Comparing crystals of three elements by bulk modulus, minimum direct gap and Young's modulus

In this example, VASP and PBE were used to calculate the bulk modulus, minimum direct gap and Young's modulus for 17 crystals of three elements, and the results are collected in the table below.

```
crystal          structure  bulk modulus (GPa)  minimum direct gap (eV)  Young's modulus (GPa)
Ga2Ge2O7             Fd-3m              198.10                    0.843                  136.6
CaSnO3    cubic perovskite              148.19                    2.329                  209.5
AlIn3N4              P-43m              137.90                    0.445                  167.6
AlBP2                P-4m2              109.88                    0.768                  184.7
AlGa2P3              I-4m2               78.48                    1.783                  123.1
Al2BAs3               P3m1               76.24                    0.311                  116.7
Ga3AsP2               P3m1               70.50                    0.940                  116.2
CaPbS2              P4/mmm               54.94                    0.772                   80.9
Ag4Br3Cl             Pm-3m               39.69                    2.593                   23.3
Sr4Bi2O             I4/mmm               38.02                    0.958                   61.8
GeSnS2                  Cm               35.07                    0.277                   53.7
SrMg2Bi2             P-3m1               33.26                    0.412                   53.8
Tl2SnF6              P-3m1               24.33                    4.316                   17.7
K2NiF6               Fm-3m               19.88                    1.677                   25.7
K3NaH4                Pmmm               15.34                    2.965                   26.9
Tl3I2Br              P-6m2               14.27                    2.010                   13.8
Cs2IF                 R-3m               12.17                    3.576                   11.5
```

Among these crystals, Ga2Ge2O7 has the highest bulk modulus (198.10 GPa). The lowest value, 12.17 GPa, is found for Cs2IF. One trend stands out: when the bulk modulus is higher, the Young's modulus is in most cases higher too. Looking closely, Ag4Br3Cl and SrMg2Bi2 do not fit the pattern. The bulk modulus is 39.69 GPa for Ag4Br3Cl and 33.26 GPa for SrMg2Bi2, while the Young's modulus is 23.3 GPa for Ag4Br3Cl and 53.8 GPa for SrMg2Bi2, so the Young's modulus of Ag4Br3Cl is lower. For a further exception, take Ga2Ge2O7 and AlBP2. You would expect Ga2Ge2O7, with the higher bulk modulus of 198.10 GPa against 109.88 GPa, to follow the trend. Its Young's modulus, however, is lower: 136.6 GPa for Ga2Ge2O7 compared with 184.7 GPa for AlBP2. On average, the bulk modulus is 128.10 GPa for the 3 crystals that contain oxygen and 51.57 GPa for the remaining ones.